# Table of volume per atom, density and formation energy for crystals of space group P6_3/mmc

Below are the volume per atom, density and formation energy of 7 crystals of space group P6_3/mmc, all computed with PBE using Quantum ESPRESSO.

| crystal | volume per atom (Å³) | density (g/cm³) | formation energy (eV/atom) |
|---|---|---|---|
| Ti2Al3C4 | 10.877 | 3.8 | −0.4402 |
| Sc2In | 23.186 | 4.9 | −0.3805 |
| BaTiTe3 | 32.344 | 5.8 | −1.0788 |
| AlBiO3 | 13.178 | 7.2 | −1.8987 |
| InAg2 | 19.704 | 9.3 | −0.0112 |
| Mo2N | 12.106 | 9.4 | −0.3004 |
| Ta2N | 13.571 | 15.3 | −0.6873 |

Across these crystals, density and formation energy do not follow each other in any clear way.

As usual for PBE, volumes come out a little larger than measured and densities a little lower.